For 14 crystals of space group Cmcm, the densities of states near the Fermi level come from calculations with LDA in CP2K. The table collects them. The structures used here were relaxed with PBEsol before these calculations were made. The mean atomic mass is not a result of the calculations. It follows from the formula.

```
crystal,mean atomic mass (u),DOS within 0.2 eV of the Fermi level (states/eV per atom)
ZrCu,77.39,0.96
TiAl2,33.94,0.72
CrB,31.40,0.67
LaTiGe2,83.01,0.65
LaMg2Ni,61.55,0.59
LaFe2AsN,67.91,0.58
MnB,32.87,0.49
Al2Co,37.63,0.49
CaSi,34.08,0.47
Al2Ni,37.55,0.43
NaHg,111.79,0.36
Al2Cu,39.17,0.33
ZrSi,59.65,0.27
TiSi2,34.68,0.26
```

The data give no clear trend between the mean atomic mass and the density of states near the Fermi level. The density of states near the Fermi level ranges from 0.26 states/eV per atom for TiSi2 to 0.96 states/eV per atom for ZrCu.